For each of 10 films with (110) faces that contain chlorine, the table gives the electron affinity and band gap, computed with HSE06 using the VASP 6.6.1 code. The structures used here come from an earlier relaxation with PBEsol, a different method from the one used for the values.

```
crystal            crystal structure                    film  electron affinity (eV)  band gap (eV)
PbCl2(110)                  fluorite                   9.8 Å                     2.9          4.498
AgCl(110)                  rock salt                   9.6 Å                     4.0          2.420
Cu5Br2Cl3(110)                     –  9 Å, Br at the surface                     3.7          2.561
Cs2WCl4F2(110)                     –   7 Å, F at the surface                     3.3          0.834
NaLiCl2(110)                  P4/mmm                   8.1 Å                     1.2          6.547
Cu5I2Cl3(110)                      –   9 Å, I at the surface                     3.4          2.015
CuCl(110)                zinc blende                   9.4 Å                     3.7          2.715
CsCl(110)                  rock salt                   9.8 Å                     1.0          5.422
Cs2Ga2Br3Cl3(110)               Fmm2                   7.5 Å                     2.5          3.659
Cs2WI2Cl4(110)                     –   7 Å, I at the surface                     4.5          0.318
```

A larger electron affinity tends to go with a smaller band gap in this table. One pair that breaks the pattern is Cu5Br2Cl3(110) and Cs2WCl4F2(110). Although Cu5Br2Cl3(110) has a larger electron affinity (3.7 eV, compared with 3.3 eV for Cs2WCl4F2(110)), its band gap is larger (2.561 eV, compared with 0.834 eV). No crystal in the table has an electron affinity above that of Cs2WI2Cl4(110), which comes to 4.5 eV, and none falls below that of CsCl(110), at 1.0 eV.